# Minimum direct gaps across crystals that contain oxygen

For 8 crystals that contain oxygen I calculated the minimum direct gaps with PBE, using FLEUR MaX-R8.1, and collected the results below. Mean atomic mass is listed for reference. It follows from the formula.

| crystal | structure | minimum direct gap (eV) | mean atomic mass (u) |
|---|---|---|---|
| KAu3O2 | P-3m1 | 1.839 | 110 |
| PbZrO3 | cubic perovskite | 2.441 | 69 |
| MgPbO2 | P4/nmm | 1.866 | 66 |
| Lu2Ge2O7 | Fd-3m | 3.423 | 55 |
| LiBiO3 | R-3c | 0.656 | 53 |
| KLaZr2O6 | P4/mmm | 3.262 | 46 |
| Sc2O3 | P-3m1 | 3.856 | 28 |
| SiO2 | P4_2/mnm | 5.038 | 20 |

The largest minimum direct gap belongs to SiO2 (5.038 eV), the smallest to LiBiO3 (0.656 eV). Crystals with a larger minimum direct gap mostly have a lower mean atomic mass, though not in every case.

This does not hold for PbZrO3 and LiBiO3, though: the minimum direct gap of PbZrO3 is larger (2.441 eV compared with 0.656 eV), yet its mean atomic mass is higher than that of LiBiO3 (69 u compared with 53 u). KAu3O2 and MgPbO2 have nearly the same minimum direct gap (1.839 eV and 1.866 eV) but clearly different values of mean atomic mass: 110 u and 66 u.